# Table of formation energy and shear modulus for crystals of space group Im-3m

We computed the formation energy and shear modulus of 13 crystals of space group Im-3m with PBEsol in VASP 6.6.1. The values are listed below. The mean atomic mass is given for reference. It depends only on the formula and was not computed.

```
crystal   mean atomic mass (u)  formation energy (eV/atom)  shear modulus (GPa)
Cs3RbI4                  124.0                       -1.68                 7.91
Cs3RbBr4                 100.5                       -1.87                 9.57
Cs4BrCl3                  89.7                       -1.97                10.52
Cs3RbCl4                  78.2                       -1.98                11.05
Cs3RbF4                   70.0                       -2.58                11.87
Y4In3Cu                   95.5                       -0.43                31.71
Sc4Ag3Rh                  75.8                       -0.44                38.70
Fe4Co3Ni                  57.4                        0.01                63.90
Al3InNi4                  53.8                       -0.48                66.47
Al4Ni3Ru                  48.1                       -0.69                79.87
Al4NiRu3                  58.7                       -0.68               112.41
Ru3OsSi4                  75.7                       -0.64               123.86
Al4Co3Os                  59.4                       -0.57               132.73
```

In most cases, a higher shear modulus goes together with a lower mean atomic mass. The trend does not hold for Ru3OsSi4 and Fe4Co3Ni. Although Ru3OsSi4 has the higher shear modulus of the two (123.86 GPa against 63.90 GPa), its mean atomic mass is higher than that of Fe4Co3Ni (75.7 u against 57.4 u).